Results for crystals of four elements: elastic constant C12 and transverse speed of sound

Listed below are the elastic constant C12 and transverse speed of sound of 7 crystals of four elements, each computed at the PET-OMat-S+D3(BJ) level with UPET 0.3.1.

\begin{tabular}{lrr}
\hline
crystal & C12 (GPa) & transverse speed of sound (km/s) \\
\hline
Sc2AlGaN4 (P4/mmm) & 70.27 & 5.62 \\
K3Cr2CuO8 (P-3m1) & 43.98 & 2.57 \\
Sc2AlInN4 (R-3m) & 125.68 & 4.68 \\
Al2GaP2N (P3m1) & 58.32 & 3.94 \\
AlInSbAs (P3m1) & 40.59 & 2.27 \\
K3LiCr2O8 (P-3m1) & 35.22 & 2.29 \\
MgZn4Se4S (R3m) & 43.66 & 2.30 \\
\hline
\end{tabular}

The highest elastic constant C12 in the set belonged to Sc2AlInN4, at 125.68 GPa, while K3LiCr2O8 had the lowest elastic constant C12, at 35.22 GPa. On the whole, the transverse speed of sound and the elastic constant C12 rose together: crystals whose transverse speed of sound was higher mostly also had a higher elastic constant C12. An exception was Sc2AlGaN4, whose transverse speed of sound of 5.62 km/s exceeded the 4.68 km/s of Sc2AlInN4, while its elastic constant C12 of 70.27 GPa was lower than the 125.68 GPa of Sc2AlInN4. Grouping the crystals showed that the 3 that contain nitrogen had an average elastic constant C12 of 84.76 GPa, while the remaining ones had an average of 40.86 GPa.